## A look at crystals of space group Pmmm that contain oxygen through their mean nearest-neighbour distance and band gap

Using Quantum ESPRESSO 7.5 and the PBEsol method, we computed the mean nearest-neighbour distance and band gap for 6 crystals of space group Pmmm that contain oxygen, and the table gathers them in one place.

| crystal | mean nearest-neighbour distance (Å) | band gap (eV) |
|---|---|---|
| TiNbW2O8 | 1.978 | 0.0 |
| TiNbVWO8 | 1.961 | 0.0 |
| HfSiO4 | 1.892 | 1.9 |
| BaMgZrHfO6 | 2.217 | 2.0 |
| BaCaZrHfO6 | 2.224 | 3.4 |
| BaSrZrHfO6 | 2.239 | 3.4 |

As a rule of thumb, the mean nearest-neighbour distance follows the band gap here. A crystal whose band gap is larger mostly has a mean nearest-neighbour distance that is larger. Compare HfSiO4 and TiNbW2O8: the band gap is larger for HfSiO4 (1.9 eV, against 0.0 eV), while the mean nearest-neighbour distance is smaller (1.892 Å, against 1.978 Å). On average, the band gap is 2.9 eV for the 3 crystals that contain zirconium and 0.6 eV for the remaining ones.

Band gaps from PBEsol generally fall short of the measured ones.